Listed below are the density and mean nearest-neighbour distance of 9 crystals of three elements. The values were calculated with VASP 6.6.1 at the r2SCAN level. The mean atomic mass is not a calculated result but follows directly from the chemical formula.

\begin{tabular}{lrrrr}
\hline
crystal & structure & mean atomic mass (u) & density (g/cm³) & mean nearest-neighbour distance (Å) \\
\hline
BaMg2As2 & I4/mmm & 67 & 4.32 & 2.8513 \\
GeSnN2 & I-42d & 55 & 6.30 & 2.0404 \\
Na2PdAs2 & Cmcm & 60 & 4.43 & 2.6982 \\
Mn6AuIr & P-6m2 & 90 & 12.71 & 2.3999 \\
In2AuSn & P-6m2 & 136 & 9.14 & 2.9444 \\
Nb6GaPt & Pm-3 & 103 & 9.91 & 2.6326 \\
Ga2AsN3 & R3 & 43 & 5.65 & 1.9493 \\
NaS4I & I4\_1/amd & 46 & 2.62 & 2.3590 \\
Mg6Sb3As & Cm & 59 & 3.90 & 2.7742 \\
\hline
\end{tabular}

The largest mean nearest-neighbour distance is found for In2AuSn (2.9444 Å), the smallest for Ga2AsN3 (1.9493 Å). Crystals with a larger mean nearest-neighbour distance tend to show a higher mean atomic mass as well. This tendency is not followed by Mg6Sb3As and Mn6AuIr. Although the mean nearest-neighbour distance of Mg6Sb3As is larger (2.7742 Å against 2.3999 Å), its mean atomic mass of 59 u is lower than the 90 u of Mn6AuIr. BaMg2As2 and Nb6GaPt do not follow the tendency either. With 2.8513 Å against 2.6326 Å, the mean nearest-neighbour distance of BaMg2As2 is larger, but its mean atomic mass is lower (67 u against 103 u).